Summary of minimum optical phonon frequency, Young's modulus, formation energy and density in crystals of space group C2/m

For 10 crystals of space group C2/m, we calculated the minimum optical phonon frequency, Young's modulus, formation energy and density with PET-OMAD-S, using UPET 0.3.1, and collect the results here.

```
crystal     min. optical phonon at Γ (cm⁻¹)  Young's modulus (GPa)  formation energy (eV/atom)  density (g/cm³)
CaMgC2N4                                168                   64.4                      -0.808              2.4
YSc4N5                                  179                  353.7                      -2.023              4.8
YSc3In2N6                               133                  288.5                      -1.237              6.1
GaAlSb2                                 -33                   63.7                       0.037              6.2
VWSi4                                   194                  364.9                      -0.500              7.4
BaSrPd4Sb4                               38                   60.5                      -0.786              8.0
Mo6C5                                   116                  389.6                      -0.056              9.0
TaV2MoC4                                -90                  404.7                      -0.406              9.1
Ru3Sb4                                   79                  135.4                      -0.111              9.6
Hf3Ti2WN6                               -93                  371.4                      -1.610             11.8
```

In this set, the minimum optical phonon frequency is highest for VWSi4 (194 cm⁻¹) and lowest for Hf3Ti2WN6 (-93 cm⁻¹). Across the table, minimum optical phonon frequency and density mostly move in opposite directions, a higher minimum optical phonon frequency usually meaning a lower density. Compare Mo6C5 and GaAlSb2: Mo6C5 has the higher minimum optical phonon frequency, 116 cm⁻¹ against -33 cm⁻¹, yet its density of 9.0 g/cm³ is higher than the 6.2 g/cm³ found for GaAlSb2.

Imaginary phonon frequencies appear in the table as negative numbers. Their presence means this form of the structure is not stable.